Films that contain iron compared by density of states near the Fermi level, work function and maximum atomic spin moment

This covers 8 films that contain iron. The density of states near the Fermi level, work function and maximum atomic spin moment in the table were all obtained from PW91 calculations in SIESTA. The structures themselves come from an earlier relaxation with PBEsol, not with the method used here.

| crystal | crystal structure | film | DOS within 0.2 eV of the Fermi level (states/eV per atom) | work function (eV) | max. spin moment of an atom (μB) |
|---|---|---|---|---|---|
| FeCoNi2(110) | Pmmm | 8.0 Å | 0.879 | 4.88 | 2.92 |
| FeNi3(100) | Pmmn | 4.0 Å | 1.223 | 4.85 | 2.91 |
| Fe3Pt(111) | Cu3Au type | 4.2 Å | 1.088 | 4.60 | 2.89 |
| FeNi(101) | P4/mmm | 10.1 Å | 0.832 | 4.83 | 2.81 |
| Fe3Co(110) | P4/mmm | 4.0 Å | 0.958 | 4.55 | 2.73 |
| GaFe3(0001) | P6_3/mmc | 6.2 Å | 0.974 | 4.66 | 2.49 |
| CsFe2As2(101) | I4/mmm | 7.2 Å | 0.747 | 3.32 | 2.39 |
| FeGe(001) | P2_13 | 9.2 Å | 0.879 | 4.27 | 2.15 |

The largest maximum atomic spin moment here belongs to FeCoNi2(110), at 2.92 μB. The smallest maximum atomic spin moment belongs to FeGe(001), at 2.15 μB. There is a general tendency for the maximum atomic spin moment to be larger where the work function is larger, with some exceptions. One exception is FeNi(101) compared with Fe3Pt(111): the work function of FeNi(101) is larger (4.83 eV against 4.60 eV), but its maximum atomic spin moment is smaller, at 2.81 μB against 2.89 μB. The 3 crystals that contain nickel have a mean maximum atomic spin moment of 2.88 μB. The rest come to 2.53 μB.